**Calculated maximum shift of a host atom and maximum gap near the Fermi level for copper interstitials**

The table below lists the maximum shift of a host atom and maximum gap near the Fermi level of 14 copper interstitials, all calculated with GFN1-xTB in tblite 0.8.0.

```
crystal	crystal structure	defect	max. shift of a host atom (Å)	max. gap near the Fermi level (eV)
W4Se7S	P3m1	Cu interstitial, cell of 37 atoms	0.51	0.543
W3MoSe3S5	P3m1	Cu interstitial, cell of 37 atoms	0.48	0.651
W2SeS3	P3m1	Cu interstitial, +1% biaxial strain in the (0001) plane, cell of 25 atoms	0.35	0.400
GeC	P6_3mc	Cu interstitial, cell of 33 atoms	0.33	2.303
ZrS2	CdI2 type	Cu interstitial, −4.5% biaxial strain in the (0001) plane, cell of 28 atoms	0.31	0.660
Ge	P4_32_12	Cu interstitial, cell of 25 atoms	0.29	0.405
AgBr	rock salt	Cu interstitial, cell of 33 atoms	0.25	1.603
Si5PbC6	P3m1	Cu interstitial, cell of 37 atoms	0.25	0.719
WSeS	P-3m1	Cu interstitial, +1.5% biaxial strain in the (0001) plane, cell of 25 atoms	0.18	1.058
BP	wurtzite	Cu interstitial, cell of 37 atoms	0.14	2.047
Si4SnC5	P3m1	Cu interstitial, cell of 31 atoms	0.14	1.343
GeSiC2	R3m	Cu interstitial, cell of 29 atoms	0.11	0.541
SiC	P6_3mc	Cu interstitial, +3.6% biaxial strain in the (0001) plane, cell of 33 atoms	0.09	2.231
Si2Ge	Imm2	Cu interstitial, cell of 31 atoms	0.06	0.235
```

If you sort by maximum gap near the Fermi level, the Cu interstitial in GeC comes out on top with 2.303 eV and the Cu interstitial in Si2Ge at the bottom with 0.235 eV. If you compare the maximum gap near the Fermi level column with the maximum shift of a host atom column, there is no clear pattern between them in this set. The Cu interstitial in W4Se7S and the Cu interstitial in GeSiC2 have nearly the same maximum gap near the Fermi level (0.543 eV and 0.541 eV), but their maximum shift of a host atom differs clearly: 0.51 Å against 0.11 Å.